**Computed change in volume per atom and distance to the site's neighbours for point defects in crystals that contain zinc**

What follows is a table of 8 point defects in crystals that contain zinc with their change in volume per atom and distance to the site's neighbours, each value calculated with MACE-MPA-0 in MACE.

| crystal | crystal structure | defect | change in volume (%) | mean distance to neighbours (Å) |
|---|---|---|---|---|
| Ba2ZnSb2 | Ibam | Cd-doped, cell of 30 atoms | 1.03 | 2.92 |
| Cu2ZnSnSe4 | I-4 | Te-doped, cell of 32 atoms | 1.07 | 2.79 |
| ZnO | wurtzite | 25% Te | 9.16 | 2.70 |
| ZnBe4Cu | F-43m | 12.5% Pt | 0.94 | 2.55 |
| ZnAl2Te2Se2 | C2 | 25% Si | -1.99 | 2.47 |
| ZnTe | zinc blende | B-doped, cell of 32 atoms | -2.31 | 2.35 |
| ZnS | P6_3mc | 6.25% Al | -0.55 | 2.30 |
| ZnSiO3 | R32 | 12.5% Al | 0.83 | 1.94 |

The change in volume per atom and the distance to the site's neighbours broadly go together here, so that a larger change in volume per atom usually comes with a larger distance to the site's neighbours. ZnO with 25% Te and Cd-doped Ba2ZnSb2 go against the trend. With a change in volume per atom of 9.16 %, ZnO with 25% Te lies above Cd-doped Ba2ZnSb2 at 1.03 %, while its distance to the site's neighbours is smaller, at 2.70 Å against 2.92 Å. ZnO with 25% Te comes out with the largest change in volume per atom in the table (9.16 %), and B-doped ZnTe with the smallest change in volume per atom (-2.31 %).